# Point defects in crystals that contain chlorine and their maximum atomic spin moment and gap between filled and empty levels

For 8 point defects in crystals that contain chlorine, the maximum atomic spin moment and gap between filled and empty levels were calculated with PBE0@PBE. The program used was GPAW. The table below shows the results. The structures used here are not relaxed with the same method. They were relaxed earlier with PBE.

| crystal | crystal structure | defect | max. spin moment of an atom (μB) | gap between filled and empty levels (eV) |
|---|---|---|---|---|
| LiPdClO6 | P312 | H interstitial, cell of 28 atoms | 0.1 | 1.90 |
| Na3ICl2 | P-3m1 | H interstitial, +2.4% biaxial strain in the (0001) plane, cell of 25 atoms | 0.2 | 3.16 |
| RbClO3 | R3m | Cl vacancy, cell of 34 atoms | 0.3 | 4.12 |
| Cs2PdCl4 | P4/mmm | Cl vacancy, cell of 27 atoms | 0.6 | 2.75 |
| PbClF | P4/nmm | 12.5% In, −1.5% biaxial strain in the (001) plane | 0.3 | 1.97 |
| Ca3PCl3 | Pm-3m | Cl vacancy, cell of 27 atoms | 0.0 | 1.86 |
| MgCdPCl | I2_12_12_1 | Ge-doped, cell of 32 atoms | 0.1 | 1.91 |
| K2NaCl3 | P-3m1 | Pb-doped, cell of 24 atoms | 0.2 | 2.00 |

As a rule of thumb for this table, the larger the gap between filled and empty levels, the larger the maximum atomic spin moment. Not every pair of crystals follows it. The H interstitial in Na3ICl2 and PbClF with 12.5% In do not follow this tendency. The H interstitial in Na3ICl2 has the larger gap between filled and empty levels (3.16 eV against 1.97 eV), but its maximum atomic spin moment is smaller (0.2 μB against 0.3 μB). The largest maximum atomic spin moment in the table belongs to the Cl vacancy in Cs2PdCl4 (0.6 μB), and the smallest to the Cl vacancy in Ca3PCl3 (0.0 μB).